**Formation energy and minimum direct gap for a set of crystals that contain nitrogen**

Listed are 8 crystals that contain nitrogen and their formation energy and minimum direct gap. The calculations used PBE+D3(BJ) and were carried out in GPAW 26.7.0.

```
crystal	formation energy (eV/atom)	minimum direct gap (eV)
ScB7N8 (Cmm2)	-0.931	2.3
SiGeN2F2 (Cmmm)	-1.082	1.9
CaScH2N (P-6m2)	-0.501	0.6
MgGeN2 (P3m1)	-0.449	0.2
B4AsN3 (P-6m2)	0.265	0.4
ScNbBr2N2 (Pmm2)	-1.491	0.8
B2AsN (Cmm2)	0.130	0.3
B2SbN3 (P-6m2)	0.047	0.3
```

Where the minimum direct gap is larger, the formation energy is mostly lower. B4AsN3 and MgGeN2 go against this. Although B4AsN3 has the larger minimum direct gap of the two (0.4 eV and 0.2 eV), its formation energy of 0.265 eV/atom is higher than the -0.449 eV/atom of MgGeN2. The minimum direct gap is largest for ScB7N8, at 2.3 eV, and smallest for MgGeN2, at 0.2 eV. These results say nothing about whether each crystal can actually be made. Some are known only from calculations.